Crystals of space group P3m1: density of states near the Fermi level, maximum atomic spin moment, degree of spin polarisation near the Fermi level and Fermi velocity

The table lists the density of states near the Fermi level, maximum atomic spin moment, degree of spin polarisation near the Fermi level and Fermi velocity of 12 crystals of space group P3m1. All values were calculated with PW91 in SIESTA 5.4.2. The structures used here come from an earlier relaxation with PBEsol.

| crystal | DOS within 0.2 eV of the Fermi level (states/eV per atom) | max. spin moment of an atom (μB) | degree of spin polarisation (%) | mean Fermi velocity (×10⁵ m/s) |
|---|---|---|---|---|
| CoPdPt | 1.038 | 1.99 | 67 | 3.8 |
| TiCo2Cu | 0.887 | 1.61 | 30 | 2.6 |
| NbCo2Cu | 0.875 | 1.66 | 48 | 3.2 |
| TaCo2Cu | 0.951 | 1.67 | 48 | 2.9 |
| HfCo2Cu | 0.866 | 1.71 | 45 | 2.8 |
| CoCuPt | 0.910 | 1.77 | 63 | 3.7 |
| FeCoPt | 1.133 | 2.81 | 69 | 2.8 |
| GaCuO2 | 0.393 | 0.09 | 18 | 1.4 |
| CoNiPt | 1.141 | 1.82 | 70 | 3.4 |
| AlCoPt | 0.884 | 0.81 | 34 | 3.0 |
| VFeC | 0.907 | 1.08 | 20 | 2.3 |
| Co2CuW | 1.085 | 1.62 | 43 | 2.7 |

- In most cases, the degree of spin polarisation near the Fermi level is higher where the maximum atomic spin moment is larger. This is a tendency, not a rule.
- One exception is HfCo2Cu. It has a larger maximum atomic spin moment than NbCo2Cu (1.71 μB against 1.66 μB), but its degree of spin polarisation near the Fermi level is lower (45 % against 48 %).
- Among these crystals, the maximum atomic spin moment of FeCoPt is largest, at 2.81 μB. The maximum atomic spin moment of GaCuO2 is smallest, at 0.09 μB.